Results for films that contain silicon (surface energy and work function)

For this table I ran Quantum ESPRESSO with PBE on 7 films that contain silicon and took their surface energy and work function from the output.

| crystal | crystal structure | film | surface energy (J/m²) | work function (eV) |
|---|---|---|---|---|
| LaSi2(100) | I4_1/amd | 6.5 Å | 1.009 | 3.5 |
| PtSi4(101) | P4/nbm | 3.6 Å | 0.736 | 4.4 |
| PdRuSi4(11-20) | R-3m | 6.1 Å | 1.147 | 4.6 |
| PdWSi(001) | Pnma | 14.9 Å | 1.725 | 4.6 |
| SiC(001) | rock salt | 8.1 Å | 1.319 | 4.7 |
| PdPtSi2(010) | Pmc2_1 | 12.2 Å | 1.884 | 4.8 |
| AlCo2Si2(0001) | P-3m1 | 13.9 Å | 1.601 | 5.0 |

I see a general trend: a higher surface energy usually comes with a larger work function. Compare PdWSi(001) with SiC(001). The surface energy of PdWSi(001) is 1.725 J/m², that of SiC(001) 1.319 J/m², but the work function of PdWSi(001), 4.6 eV, is smaller than that of SiC(001), 4.7 eV. The spread in work function is set by AlCo2Si2(0001), at 5.0 eV, and LaSi2(100), at 3.5 eV.